For 10 crystals of space group Pbam, the lattice parameter b and lattice parameter a were calculated at the PBE level using Quantum ESPRESSO 7.5. The results are collected in the following table.

| crystal | b (Å) | a (Å) |
|---|---|---|
| Sc2Pt3Si2 | 8.7345 | 6.41 |
| Zn2SnO4 | 9.7343 | 5.25 |
| Ca2SnO4 | 9.8263 | 5.79 |
| Mg2SnO4 | 9.9430 | 5.21 |
| Sr2HfO4 | 10.3480 | 6.08 |
| Ba2SnO4 | 10.6848 | 6.52 |
| Ba2PbO4 | 10.7571 | 6.59 |
| Ta2O5 | 12.0427 | 5.75 |
| Na2MnCl4 | 12.0759 | 6.99 |
| Nb2O5 | 12.1372 | 5.70 |

Of all entries, Na2MnCl4 has the largest lattice parameter a (6.99 Å) and Mg2SnO4 the smallest (5.21 Å). Knowing the lattice parameter a of a crystal in this table says little about its lattice parameter b. The lattice parameter a hardly separates Ca2SnO4 (5.79 Å) from Ta2O5 (5.75 Å). The lattice parameter b does: 9.8263 Å against 12.0427 Å.